## Minimum direct gaps across a set of crystals that contain silicon

In GPAW, with revPBE, the minimum direct gaps were calculated for 15 crystals that contain silicon, and the table reports the results. All calculations start from structures previously relaxed with PBEsol. The mean atomic mass is not a calculated result but follows from the formula.

| crystal | structure | minimum direct gap (eV) | mean atomic mass (u) |
|---|---|---|---|
| Si3Ge | P3m1 | 0.8 | 39.22 |
| Si5Ge6Sn | Pmm2 | 0.3 | 57.91 |
| SiP2O7 | P2_1/c | 5.4 | 20.20 |
| FeSi | P2_13 | 0.2 | 41.97 |
| ZrSiO4 | I4_1/amd | 5.0 | 30.55 |
| SiO2 | P6_222 | 6.0 | 20.03 |
| SiO2 | Fddd | 5.9 | 20.03 |
| SiGeO4 | P321 | 4.0 | 27.45 |
| SiO2 | rutile | 5.2 | 20.03 |
| SiO2 | P2_13 | 5.9 | 20.03 |
| HfSi3C4 | P3m1 | 1.0 | 38.85 |
| SiO2 | P3_121 | 6.3 | 20.03 |
| SiO2 | I4_1/amd | 6.9 | 20.03 |
| Si2N2O | Cmc2_1 | 5.3 | 20.04 |
| Si3N4 | I-43d | 4.3 | 20.04 |

At 6.9 eV, the minimum direct gap of SiO2 (I4_1/amd) is the largest in the set. That of FeSi, 0.2 eV, is the smallest. The mean atomic mass and the minimum direct gap tend to move in opposite directions: crystals with a higher mean atomic mass mostly show a smaller minimum direct gap.

The tendency does not hold for SiP2O7 and SiO2 (rutile). Of the two, SiP2O7 has the higher mean atomic mass (20.20 u against 20.03 u), while its minimum direct gap is larger: 5.4 eV against 5.2 eV. Of the entries, 10 contain oxygen, and their mean minimum direct gap is 5.6 eV, compared with 1.3 eV for the remaining crystals.